The table below lists mean nearest-neighbour distance, formation energy and band gap for 7 crystals that contain phosphorus, calculated with PBEsol in VASP.

| crystal | structure | mean nearest-neighbour distance (Å) | formation energy (eV/atom) | band gap (eV) |
|---|---|---|---|---|
| Cd3BiAs2P | P-6m2 | 2.618 | 0.14 | 0.000 |
| Cu3P | P-3m1 | 2.330 | −0.03 | 0.000 |
| Ga2BAs2P | Imm2 | 2.177 | −0.15 | 0.257 |
| Al2In2AsP3 | Pm | 2.440 | −0.34 | 0.926 |
| Ca8Bi3PO2 | Amm2 | 2.628 | −1.61 | 0.895 |
| Li2NbPO6 | R3 | 1.805 | −2.38 | 3.262 |
| Ca2MgP2O8 | R-3m | 1.688 | −2.81 | 4.865 |

The 3 crystals that contain oxygen have a mean band gap of 3.007 eV. The others have a mean of 0.296 eV. In general, the formation energy is lower where the band gap is larger. An exception is found in Al2In2AsP3 and Ca8Bi3PO2: the band gap of Al2In2AsP3 is larger (0.926 eV against 0.895 eV), but its formation energy of −0.34 eV/atom is higher than the −1.61 eV/atom of Ca8Bi3PO2. With PBEsol, calculated band gaps tend to fall below the measured values.